The formation energy and mean nearest-neighbour distance shown here for 15 crystals of three elements were not measured but calculated, with r2SCAN+rVV10 as implemented in the unnamed code. Unlike the other columns, the mean atomic mass was derived from the formula of each crystal rather than calculated.

```json
[
  {"crystal": "GePb6C5", "structure": "P3m1", "formation energy (eV/atom)": 1.258, "mean atomic mass (u)": 114.66, "mean nearest-neighbour distance (Å)": 2.32},
  {"crystal": "CdSiN2", "structure": "P-6m2", "formation energy (eV/atom)": 0.960, "mean atomic mass (u)": 42.13, "mean nearest-neighbour distance (Å)": 1.94},
  {"crystal": "ZnSiSb2", "structure": "R3m", "formation energy (eV/atom)": 0.081, "mean atomic mass (u)": 84.25, "mean nearest-neighbour distance (Å)": 2.57},
  {"crystal": "NaAuSe", "structure": "P4/nmm", "formation energy (eV/atom)": -0.519, "mean atomic mass (u)": 99.64, "mean nearest-neighbour distance (Å)": 2.87},
  {"crystal": "Sn2SeS", "structure": "Pmn2_1", "formation energy (eV/atom)": -0.526, "mean atomic mass (u)": 87.11, "mean nearest-neighbour distance (Å)": 2.69},
  {"crystal": "Be4Te3O", "structure": "P-43m", "formation energy (eV/atom)": -0.671, "mean atomic mass (u)": 54.36, "mean nearest-neighbour distance (Å)": 2.04},
  {"crystal": "MgMnTe2", "structure": "P-4m2", "formation energy (eV/atom)": -0.793, "mean atomic mass (u)": 83.61, "mean nearest-neighbour distance (Å)": 2.74},
  {"crystal": "Al2PN", "structure": "P3m1", "formation energy (eV/atom)": -0.831, "mean atomic mass (u)": 24.74, "mean nearest-neighbour distance (Å)": 2.02},
  {"crystal": "Hf2TaSi2", "structure": "P4/mbm", "formation energy (eV/atom)": -0.857, "mean atomic mass (u)": 118.82, "mean nearest-neighbour distance (Å)": 2.56},
  {"crystal": "MgMnSe2", "structure": "P-4m2", "formation energy (eV/atom)": -1.187, "mean atomic mass (u)": 59.30, "mean nearest-neighbour distance (Å)": 2.53},
  {"crystal": "ZrRuP", "structure": "Pnma", "formation energy (eV/atom)": -1.243, "mean atomic mass (u)": 74.42, "mean nearest-neighbour distance (Å)": 2.51},
  {"crystal": "CaPb3I8", "structure": "P-3m1", "formation energy (eV/atom)": -1.287, "mean atomic mass (u)": 139.74, "mean nearest-neighbour distance (Å)": 3.18},
  {"crystal": "CaCo2O4", "structure": "Pmmn", "formation energy (eV/atom)": -1.998, "mean atomic mass (u)": 31.71, "mean nearest-neighbour distance (Å)": 1.95},
  {"crystal": "Ba5Br8Cl2", "structure": "P4/n", "formation energy (eV/atom)": -2.812, "mean atomic mass (u)": 93.12, "mean nearest-neighbour distance (Å)": 3.21},
  {"crystal": "ZrSiO4", "structure": "I4_1/amd", "formation energy (eV/atom)": -3.483, "mean atomic mass (u)": 30.55, "mean nearest-neighbour distance (Å)": 1.71}
]
```

Of the crystals in the table, Ba5Br8Cl2 had the largest mean nearest-neighbour distance, at 3.21 Å, and ZrSiO4 the smallest, at 1.71 Å. In most cases, a larger mean nearest-neighbour distance was accompanied by a higher mean atomic mass. An exception to this tendency was MgMnTe2: its mean nearest-neighbour distance was larger than that of GePb6C5 (2.74 Å against 2.32 Å), yet its mean atomic mass was lower (83.61 u against 114.66 u). Ba5Br8Cl2 and Hf2TaSi2 also departed from the tendency: the mean nearest-neighbour distance of Ba5Br8Cl2 was larger (3.21 Å compared with 2.56 Å), but its mean atomic mass (93.12 u) was lower than the mean atomic mass of Hf2TaSi2 (118.82 u). For Hf2TaSi2 and MgMnSe2, the mean nearest-neighbour distance nearly coincided (2.56 Å against 2.53 Å), but the mean atomic mass did not (118.82 u against 59.30 u).